Below are 9 films with (100) faces, each with its ionisation energy, minimum direct gap and electron affinity as calculated with r2SCAN in the unnamed code. All calculations use structures relaxed beforehand with PBE.

| crystal | crystal structure | film | ionisation energy (eV) | minimum direct gap (eV) | electron affinity (eV) |
|---|---|---|---|---|---|
| HfWO4(100) | P-1 | 10.0 Å | 3.5 | 0.4 | 3.3 |
| CuAsS(100) | Pnma | 11.4 Å | 4.5 | 0.4 | 4.2 |
| Sc2GeTe3Se(100) | Imm2 | 5.8 Å | 5.0 | 1.3 | 4.0 |
| Si2GeC(100) | Pmn2_1 | 10.0 Å | 5.0 | 0.7 | 4.5 |
| In5AsN4(100) | Imm2 | 7.3 Å | 5.2 | 0.8 | 4.6 |
| Sr2ZrHfO6(100) | I4/m | 5.8 Å | 5.5 | 4.3 | 1.3 |
| ZnCd4Te5(100) | Imm2 | 9.2 Å | 5.6 | 1.9 | 3.7 |
| SrTiO3(100) | I4/mcm | 5.6 Å | 5.7 | 3.5 | 2.2 |
| TiWO5(100) | Pmn2_1 | 3.8 Å | 7.3 | 3.1 | 4.2 |

For the 4 crystals that contain oxygen, the mean minimum direct gap comes to 2.8 eV. The remaining crystals average 1.0 eV. Ranking the crystals by minimum direct gap and by ionisation energy gives broadly similar orders, with a larger minimum direct gap usually meaning a higher ionisation energy. Sr2ZrHfO6(100) departs from this tendency: its minimum direct gap is larger than that of TiWO5(100) (4.3 eV against 3.1 eV), yet its ionisation energy is lower (5.5 eV against 7.3 eV).